Listed below are 9 crystals with the cubic Laves structure, each with its density of states near the Fermi level and Debye temperature, all calculated with r2SCAN as implemented in the unnamed plane-wave code.

```
crystal  DOS within 0.2 eV of the Fermi level (states/eV per atom)  elastic Debye temperature (K)
HfNi2                                                         0.56                         388.78
ErAl2                                                         0.95                         405.99
CaAl2                                                         0.42                         518.06
LuNi2                                                         0.59                         314.87
ThOs2                                                         0.81                         157.91
V2Mo                                                          0.56                         447.03
ScIr2                                                         0.60                         357.08
TiZn2                                                         0.42                         461.84
ThIr2                                                         0.91                         265.11
```

The table shows a broad inverse tendency: where the density of states near the Fermi level is higher, the Debye temperature is usually lower. ErAl2 departs from this tendency. Its density of states near the Fermi level is higher than that of LuNi2 (0.95 states/eV per atom against 0.59 states/eV per atom), yet its Debye temperature is higher (405.99 K against 314.87 K). Within this set, the highest Debye temperature belongs to CaAl2 (518.06 K), while the lowest Debye temperature is found for ThOs2 (157.91 K).